Table of density, shear modulus and effective hole mass for crystals that contain phosphorus

Listed here are 15 crystals that contain phosphorus with their density, shear modulus and effective hole mass. These are calculated values, obtained with PBEsol in the unnamed code, not measurements.

```json
[
  {"crystal": "AlGaAsP", "structure": "Pm", "density (g/cm³)": 3.9, "shear modulus (GPa)": 44.97, "hole mass (mₑ)": 0.2},
  {"crystal": "Al4Ga2Sb3AsP2", "structure": "Pm", "density (g/cm³)": 4.2, "shear modulus (GPa)": 35.68, "hole mass (mₑ)": 0.2},
  {"crystal": "Cd2SiGeAsP3", "structure": "P1", "density (g/cm³)": 4.6, "shear modulus (GPa)": 36.33, "hole mass (mₑ)": 0.2},
  {"crystal": "Cd2SiGeAs3P", "structure": "P1", "density (g/cm³)": 5.1, "shear modulus (GPa)": 32.32, "hole mass (mₑ)": 0.1},
  {"crystal": "Al3Ga2InP6", "structure": "P3m1", "density (g/cm³)": 3.4, "shear modulus (GPa)": 43.35, "hole mass (mₑ)": 0.4},
  {"crystal": "B3PC6N2", "structure": "P1", "density (g/cm³)": 3.4, "shear modulus (GPa)": 347.09, "hole mass (mₑ)": 0.4},
  {"crystal": "GaIn2AsP2", "structure": "Cc", "density (g/cm³)": 5.0, "shear modulus (GPa)": 35.49, "hole mass (mₑ)": 0.1},
  {"crystal": "Al3Ga3AsP5", "structure": "Cm", "density (g/cm³)": 3.5, "shear modulus (GPa)": 47.60, "hole mass (mₑ)": 0.3},
  {"crystal": "Ga7As3P4", "structure": "R3", "density (g/cm³)": 4.7, "shear modulus (GPa)": 48.76, "hole mass (mₑ)": 0.2},
  {"crystal": "Ga4SbAsP2", "structure": "I-4", "density (g/cm³)": 4.9, "shear modulus (GPa)": 43.96, "hole mass (mₑ)": 0.1},
  {"crystal": "AlIn5As2P4", "structure": "Cm", "density (g/cm³)": 4.8, "shear modulus (GPa)": 32.28, "hole mass (mₑ)": 0.1},
  {"crystal": "Al3GaIn2P6", "structure": "Cm", "density (g/cm³)": 3.6, "shear modulus (GPa)": 41.38, "hole mass (mₑ)": 0.3},
  {"crystal": "Al3InB2P6", "structure": "Cm", "density (g/cm³)": 3.1, "shear modulus (GPa)": 54.50, "hole mass (mₑ)": 0.4},
  {"crystal": "Cd2SiGeAs2P2", "structure": "C2", "density (g/cm³)": 4.9, "shear modulus (GPa)": 34.19, "hole mass (mₑ)": 0.1},
  {"crystal": "Al3Ga5As4P4", "structure": "Cm", "density (g/cm³)": 4.1, "shear modulus (GPa)": 45.53, "hole mass (mₑ)": 0.2}
]
```

Among these crystals the shear modulus is highest for B3PC6N2 and lowest for AlIn5As2P4, with values of 347.09 GPa and 32.28 GPa. Broadly, the effective hole mass follows the shear modulus: a higher shear modulus mostly goes with a larger effective hole mass.

One exception is Ga7As3P4. Its shear modulus is higher than that of Al3Ga2InP6 (48.76 GPa against 43.35 GPa), yet its effective hole mass is smaller (0.2 mₑ against 0.4 mₑ). The 11 crystals that contain arsenic have a mean shear modulus of 39.74 GPa. For the others the mean is 121.58 GPa.